## Band gap and mean nearest-neighbour distance of crystals of space group Cm that contain sulfur

This table gives band gap and mean nearest-neighbour distance for 15 crystals of space group Cm that contain sulfur. Calculations done in SIESTA 5.4.2 at the PBEsol+D3(BJ) level. Mean atomic mass is not a calculated result. It follows from the formula.

\begin{tabular}{lrrr}
\hline
crystal & band gap (eV) & mean nearest-neighbour distance (Å) & mean atomic mass (u) \\
\hline
SnSeS & 0.3 & 2.6265 & 76.6 \\
Cd4Te2SeS & 0.6 & 2.6168 & 102.0 \\
Cd4TeSeS2 & 0.6 & 2.5645 & 90.0 \\
In2SeS & 0.5 & 2.5640 & 85.2 \\
Cd2Hg6SeS7 & 0.0 & 2.5255 & 108.2 \\
Cd4SeS3 & 1.1 & 2.5246 & 78.1 \\
Cd2HgSeS2 & 0.5 & 2.5082 & 94.8 \\
CdHg2S3 & 0.2 & 2.4969 & 101.6 \\
Mg6Cd2SeS7 & 2.4 & 2.4557 & 42.1 \\
Mg2ZnCdS4 & 2.4 & 2.3865 & 44.3 \\
ZnHgS2 & 0.7 & 2.3863 & 82.5 \\
Ga2SeS & 1.1 & 2.3763 & 62.6 \\
Al2SeS & 1.0 & 2.3546 & 41.2 \\
Zn6Cd2SeS7 & 1.7 & 2.3449 & 57.5 \\
Zn2HgSeS2 & 1.0 & 2.3436 & 79.1 \\
\hline
\end{tabular}

Band gap along one group of the periodic table: Al2SeS 1.0 eV, Ga2SeS 1.1 eV, In2SeS 0.5 eV. No steady direction. As mean atomic mass goes up, band gap mostly goes down. A few rows do not fit. Cd4Te2SeS is an exception with respect to SnSeS. Its mean atomic mass is higher (102.0 u against 76.6 u), but its band gap is larger (0.6 eV against 0.3 eV). Same for Zn6Cd2SeS7 and Al2SeS. Zn6Cd2SeS7 has the higher mean atomic mass, 57.5 u against 41.2 u. Its band gap of 1.7 eV is still larger than the 1.0 eV of Al2SeS. The 4 crystals that contain zinc average 1.4 eV in band gap. The others average 0.8 eV.